# Substitution energy, change in volume per atom and distance to the site's neighbours of point defects in crystals that contain nitrogen

For 7 point defects in crystals that contain nitrogen, the substitution energy, change in volume per atom and distance to the site's neighbours were computed at the SevenNet-0 level in SevenNet and are listed here.

| crystal | crystal structure | defect | substitution energy (eV) | change in volume (%) | mean distance to neighbours (Å) |
|---|---|---|---|---|---|
| Zr2TiN3 | P-3m1 | Hf-doped, cell of 24 atoms | -0.33 | -0.46 | 2.2404 |
| FeN | zinc blende | Co-doped, cell of 32 atoms | 0.31 | 0.05 | 1.8444 |
| AlBN2 | P3m1 | Fe-doped, −1.6% biaxial strain in the (0001) plane, cell of 36 atoms | 3.32 | 0.57 | 1.8512 |
| Zr2AlN | P6_3/mmc | In-doped, cell of 32 atoms | -0.01 | 0.72 | 3.1707 |
| Sc4AlN5 | R-3m | C-doped, cell of 40 atoms | 3.56 | 0.74 | 2.2452 |
| Ta6C2N | P312 | B-doped, cell of 27 atoms | 0.30 | 0.80 | 2.2529 |
| AlIn5N6 | P3m1 | S-doped, cell of 36 atoms | -0.28 | 2.77 | 2.5311 |

In most cases, the crystals with the larger change in volume per atom also showed the larger distance to the site's neighbours. Comparing B-doped Ta6C2N with In-doped Zr2AlN gave an exception. B-doped Ta6C2N had a larger change in volume per atom, 0.80 % against 0.72 %, and still a distance to the site's neighbours that was smaller, 2.2529 Å against 3.1707 Å. The change in volume per atom ranged from -0.46 % for Hf-doped Zr2TiN3 to 2.77 % for S-doped AlIn5N6. All defects were treated as neutral. Their energies refer to atoms exchanged with the pure elements.